Crystals of space group Cm: calculated band gaps

The table lists the band gaps of 12 crystals of space group Cm, as calculated with r2SCAN in GPAW. The values of mean atomic mass were obtained from the formula, not from the calculations.

```
crystal,mean atomic mass (u),band gap (eV)
Si4GeSnPbC5,47.58,0.00
VW3N5,74.72,0.00
TaSi5Ge3C3,47.94,0.00
ZrSi2Ge2C,50.78,0.00
Al4W,58.35,0.00
Ge2Sb2Te4Se,108.68,0.28
Zn3CdTeSeS2,72.41,0.91
ZnCd2Se2S,80.03,1.27
CrW3O12,49.72,1.48
Zr3Hf3SN6O2,63.82,1.65
Al2GaInSe6,71.23,1.81
ZrTi2GeO8,32.30,2.97
```

The mean band gap is 2.03 eV for the 3 crystals that contain oxygen and 0.47 eV for all others. The values show no evident connection between the band gap and the mean atomic mass.